## Calculated mean nearest-neighbour distance, band gap and estimated Vickers hardness of crystals of two elements

The table below lists the mean nearest-neighbour distance, band gap and estimated Vickers hardness of 8 crystals of two elements, all calculated with vdW-DF-cx in SIESTA.

| crystal | mean nearest-neighbour distance (Å) | band gap (eV) | estimated Vickers hardness (GPa) |
|---|---|---|---|
| InAs (zinc blende) | 2.663 | 0.0 | 3.81 |
| Si3Sn (P-4m2) | 2.456 | 0.2 | 6.68 |
| Si3Ge (P-4m2) | 2.392 | 0.3 | 8.58 |
| GaN (wurtzite) | 1.962 | 1.8 | 15.94 |
| AlN (wurtzite) | 1.900 | 4.2 | 18.10 |
| SiC (wurtzite) | 1.897 | 2.2 | 28.28 |
| SiC (zinc blende) | 1.901 | 1.3 | 28.51 |
| BN (wurtzite) | 1.569 | 5.2 | 57.87 |

Of all the crystals here, BN has the highest estimated Vickers hardness, at 57.87 GPa, and InAs the lowest estimated Vickers hardness, at 3.81 GPa. The estimated Vickers hardness and the mean nearest-neighbour distance pull in opposite directions for most of these crystals, a higher estimated Vickers hardness generally coming with a smaller mean nearest-neighbour distance. The trend is not without exceptions. The estimated Vickers hardness of SiC (zinc blende) is higher than that of AlN, 28.51 GPa compared with 18.10 GPa, but the mean nearest-neighbour distance of SiC (zinc blende) is larger: 1.901 Å against 1.900 Å.